Band gap and maximum atomic spin moment for a set of crystals of space group Cmmm that contain fluorine

For 6 crystals of space group Cmmm that contain fluorine, we calculated the band gap and maximum atomic spin moment with LAK, using VASP 6.6.1, and collect the results in the following table. Before these calculations, the structures were relaxed with a different method, PBEsol. The column with the mean atomic mass contains no calculated values. These follow from the formula of each crystal.

| crystal | band gap (eV) | max. spin moment of an atom (μB) | mean atomic mass (u) |
|---|---|---|---|
| MgNiF4 | 3.55 | 1.8 | 26.50 |
| CrNiF4 | 0.00 | 2.3 | 31.11 |
| MgCoF4 | 1.84 | 2.8 | 26.54 |
| FeNiF4 | 0.21 | 3.8 | 31.75 |
| MgMnF4 | 3.10 | 4.6 | 25.87 |
| MnNiF4 | 2.01 | 4.6 | 31.60 |

No clear trend links the maximum atomic spin moment to the mean atomic mass in this table.